**Results for crystals that contain calcium: volume per atom, density, band gap and maximum zone-centre phonon frequency without LO shift**

The table below collects the volume per atom, density, band gap and maximum zone-centre phonon frequency without LO shift of 7 crystals that contain calcium, all of which were calculated with revPBE+D3(BJ) in VASP.

```json
[
  {"crystal": "Ca3GeO (Pm-3m)", "volume per atom (Å³)": 20.296, "density (g/cm³)": 3.418, "band gap (eV)": 0.00, "max. phonon at Γ, no LO shift (cm⁻¹)": 361},
  {"crystal": "Ca3SnO (Pm-3m)", "volume per atom (Å³)": 21.731, "density (g/cm³)": 3.896, "band gap (eV)": 0.00, "max. phonon at Γ, no LO shift (cm⁻¹)": 309},
  {"crystal": "Ca3PbO (Pm-3m)", "volume per atom (Å³)": 22.079, "density (g/cm³)": 5.166, "band gap (eV)": 0.00, "max. phonon at Γ, no LO shift (cm⁻¹)": 297},
  {"crystal": "CaS (P6_3/mmc)", "volume per atom (Å³)": 27.245, "density (g/cm³)": 2.198, "band gap (eV)": 2.80, "max. phonon at Γ, no LO shift (cm⁻¹)": 272},
  {"crystal": "CaS (zinc blende)", "volume per atom (Å³)": 30.141, "density (g/cm³)": 1.987, "band gap (eV)": 3.96, "max. phonon at Γ, no LO shift (cm⁻¹)": 270},
  {"crystal": "CaS (rock salt)", "volume per atom (Å³)": 22.119, "density (g/cm³)": 2.708, "band gap (eV)": 2.34, "max. phonon at Γ, no LO shift (cm⁻¹)": 244},
  {"crystal": "BaCa3O (Pm-3m)", "volume per atom (Å³)": 29.340, "density (g/cm³)": 3.096, "band gap (eV)": 0.00, "max. phonon at Γ, no LO shift (cm⁻¹)": 218}
]
```

Broadly speaking, the maximum zone-centre phonon frequency without LO shift falls as the volume per atom rises in this set, so that crystals with a larger volume per atom mostly show a lower maximum zone-centre phonon frequency without LO shift. CaS (P6_3/mmc) runs against this tendency: its volume per atom of 27.245 Å³ is larger than that of CaS (rock salt) (22.119 Å³), yet its maximum zone-centre phonon frequency without LO shift, 272 cm⁻¹, is higher than the 244 cm⁻¹ found for CaS (rock salt). The largest volume per atom in the table is found for CaS (zinc blende), namely 30.141 Å³, and the smallest for Ca3GeO, namely 20.296 Å³. Ca3SnO and CaS (rock salt) have nearly the same volume per atom, 21.731 Å³ and 22.119 Å³, yet their values of maximum zone-centre phonon frequency without LO shift differ clearly, at 309 cm⁻¹ and 244 cm⁻¹. The series Ca3GeO 20.296 Å³, Ca3SnO 21.731 Å³, Ca3PbO 22.079 Å³ replaces one element by its heavier counterparts in the same group, and with each replacement the volume per atom increases.

Measured band gaps are, as a rule, larger than those calculated with revPBE+D3(BJ).